The data set contains 14 crystals of space group Imm2. For each, the shear modulus, volume per atom and density were calculated with PET-OMat-S, using UPET.

| crystal | shear modulus (GPa) | volume per atom (Å³) | density (g/cm³) |
|---|---|---|---|
| Au2GeTe3 | 12 | 31.4 | 7.50 |
| Mg4CdSe4S | 16 | 26.8 | 3.46 |
| Ga2InSbAs2 | 28 | 27.7 | 5.26 |
| Zn5TeSeS3 | 29 | 22.6 | 4.63 |
| GaIn2As2N | 31 | 22.4 | 5.73 |
| Al5GaIn2As8 | 35 | 25.0 | 4.29 |
| Ga3SbAs2 | 35 | 25.8 | 5.16 |
| Al7As2P3N2 | 52 | 17.9 | 3.04 |
| Ti3MoCN | 69 | 12.9 | 5.71 |
| Ta2NbMnO8 | 76 | 12.2 | 7.22 |
| TaNbV2O8 | 82 | 11.6 | 6.01 |
| AlGa2N3 | 113 | 11.4 | 5.07 |
| ZrHf3N4 | 144 | 11.8 | 11.98 |
| NbW3C4 | 234 | 10.8 | 13.26 |

- As a tendency, the shear modulus is lower for crystals whose volume per atom is larger.
- Ga3SbAs2 and Zn5TeSeS3 run against the tendency: with a volume per atom of 25.8 Å³ against 22.6 Å³, Ga3SbAs2 has the larger volume per atom, whereas its shear modulus, 35 GPa against 29 GPa, is higher.
- Within the table, the shear modulus is highest for NbW3C4, at 234 GPa, and lowest for Au2GeTe3, at 12 GPa.

The data set includes crystals that exist only on paper. Whether each of them can be made is not something these calculations reveal.